This table lists the mean nearest-neighbour distance and formation energy of 14 crystals of space group P4/mmm that contain germanium. All values were calculated with PBE in GPAW 26.7.0.

```
crystal,mean nearest-neighbour distance (Å),formation energy (eV/atom)
GeSb,2.92,0.227
HfNiGe5,2.60,-0.010
Mn6GeSnC2,2.08,-0.050
CoNiGe4,2.46,-0.170
AlGeAsSe,2.72,-0.204
WMoSi2Ge2,2.65,-0.212
Pt2SiGe,2.67,-0.228
GePbSeS,2.91,-0.278
GePb3Te4,3.14,-0.284
GePbSe2,2.98,-0.317
GePb3S4,2.84,-0.423
GePb3Se4,2.96,-0.436
CuGePF,2.24,-0.545
BaGeSO2,2.31,-1.381
```

The highest formation energy belongs to GeSb (0.227 eV/atom). The lowest formation energy belongs to BaGeSO2 (−1.381 eV/atom). There is no clear link between the mean nearest-neighbour distance and the formation energy here.